In the table that follows, 12 crystals that contain mercury are listed together with their mean nearest-neighbour distances. These values were not measured but calculated, with r2SCAN in the unnamed code. Unlike the other columns, the mean atomic mass was not calculated but taken from the chemical formula. Whether every one of these crystals could be made was not settled by such calculations. Some were known only on paper.

| crystal | mean atomic mass (u) | mean nearest-neighbour distance (Å) |
|---|---|---|
| CdHg2Te3 (P3m1) | 149 | 2.84 |
| Mg2ZnHg3O6 (C2/m) | 68 | 2.01 |
| CdHg3Se4 (Cm) | 129 | 2.67 |
| Zn3HgS4 (P-4m2) | 66 | 2.37 |
| Mg2ZnHgSe4 (P4mm) | 79 | 2.60 |
| Cd2Hg2Te3Se (R3m) | 136 | 2.77 |
| CaHgH3 (R3c) | 49 | 1.97 |
| Be3HgO4 (I-42m) | 36 | 1.75 |
| CdHg2Se3 (P3m1) | 125 | 2.67 |
| CdHg2S3 (Cmc2_1) | 102 | 2.55 |
| LiHgSi12 (P6/mmm) | 39 | 2.41 |
| CdHgC2N4 (R-3m) | 49 | 1.52 |

The mean nearest-neighbour distance and the mean atomic mass went largely together: a larger mean nearest-neighbour distance usually came with a higher mean atomic mass. An exception was found in LiHgSi12 and Mg2ZnHg3O6. Although the mean nearest-neighbour distance was larger for LiHgSi12 (2.41 Å) than for Mg2ZnHg3O6 (2.01 Å), the mean atomic mass of LiHgSi12 was lower: 39 u against 68 u. The mean nearest-neighbour distance ranged from 1.52 Å for CdHgC2N4 to 2.84 Å for CdHg2Te3.